The table lists the surface energy and mean nearest-neighbour distance of 11 films that contain indium, calculated with PET-OMAD-S in UPET.

| crystal | crystal structure | film | surface energy (J/m²) | mean nearest-neighbour distance (Å) |
|---|---|---|---|---|
| NaInTeSe(100) | C2/m | 12.0 Å | 0.14 | 2.80 |
| InAu3BiSb(010) | P2_1/m | 4.1 Å | 0.46 | 2.74 |
| AlGaIn4As6(010) | Cm | 6.3 Å | 0.58 | 2.54 |
| Ga2In2SbAs3(010) | Cm | 8.5 Å | 0.48 | 2.52 |
| Ga2In3As2P3(100) | Imm2 | 6.2 Å | 0.69 | 2.47 |
| V2In(110) | I4/mmm | 8.9 Å | 1.72 | 2.43 |
| Al2GaIn3As3P3(010) | Cm | 12.3 Å | 0.73 | 2.42 |
| YInN2(110) | P4/mmm | 7.2 Å | 0.96 | 2.32 |
| GaInS3(010) | Cm | 7.6 Å | 0.23 | 2.31 |
| InAlN2(11-20) | R-3m | 6.2 Å | 1.84 | 1.98 |
| AlGaIn2N4(010) | Cm | 8.4 Å | 1.60 | 1.94 |

No crystal in the table exceeds the surface energy of InAlN2(11-20), which is 1.84 J/m², and none falls below that of NaInTeSe(100), which is 0.14 J/m². Crystals with a larger mean nearest-neighbour distance tend to have a lower surface energy. Compare Ga2In3As2P3(100) (mean nearest-neighbour distance 2.47 Å, surface energy 0.69 J/m²) with GaInS3(010) (mean nearest-neighbour distance 2.31 Å, surface energy 0.23 J/m²). The mean nearest-neighbour distance is larger for Ga2In3As2P3(100), but the surface energy is higher, contrary to the tendency.